Below are 11 antimony interstitials with their defect formation energy and maximum shift of a host atom, all computed at the PET-OMat-S+D3(BJ) level using UPET 0.3.1.

| crystal | crystal structure | defect | defect formation energy (eV) | max. shift of a host atom (Å) |
|---|---|---|---|---|
| ZrCdSb2 | P3m1 | Sb interstitial, cell of 37 atoms | 0.22 | 0.43 |
| Li3Sb | P6_3/mmc | Sb interstitial, +2.4% biaxial strain in the (0001) plane, cell of 25 atoms | 0.55 | 2.36 |
| Sb6Te7Se2 | C2/m | Sb interstitial, cell of 31 atoms | 1.53 | 1.02 |
| Sb4Te5Se | R-3m | Sb interstitial, cell of 31 atoms | 1.62 | 0.40 |
| BiSb3Te5Se | Cm | Sb interstitial, cell of 31 atoms | 1.63 | 0.87 |
| BiSb3Te3S3 | Cm | Sb interstitial, cell of 31 atoms | 1.69 | 0.87 |
| BiSbTe2 | P3m1 | Sb interstitial, cell of 37 atoms | 1.72 | 2.44 |
| ScSb3Te2Se4 | R3m | Sb interstitial, cell of 31 atoms | 1.87 | 0.35 |
| Sb2TeSe2 | R3m | Sb interstitial, cell of 36 atoms | 2.15 | 0.83 |
| Ga3SbAsP | Imm2 | Sb interstitial, cell of 31 atoms | 2.88 | 1.32 |
| Al3In2SbAs4 | R3m | Sb interstitial, cell of 31 atoms | 3.13 | 1.64 |

- In this set, the defect formation energy is highest for the Sb interstitial in Al3In2SbAs4 (3.13 eV) and lowest for the Sb interstitial in ZrCdSb2 (0.22 eV).
- No clear link between defect formation energy and maximum shift of a host atom appears in these data.
- The defect formation energy of the Sb interstitial in BiSb3Te3S3 is 1.69 eV and that of the Sb interstitial in BiSbTe2 is 1.72 eV, nearly equal, but the maximum shifts of a host atom differ clearly, 0.87 Å versus 2.44 Å.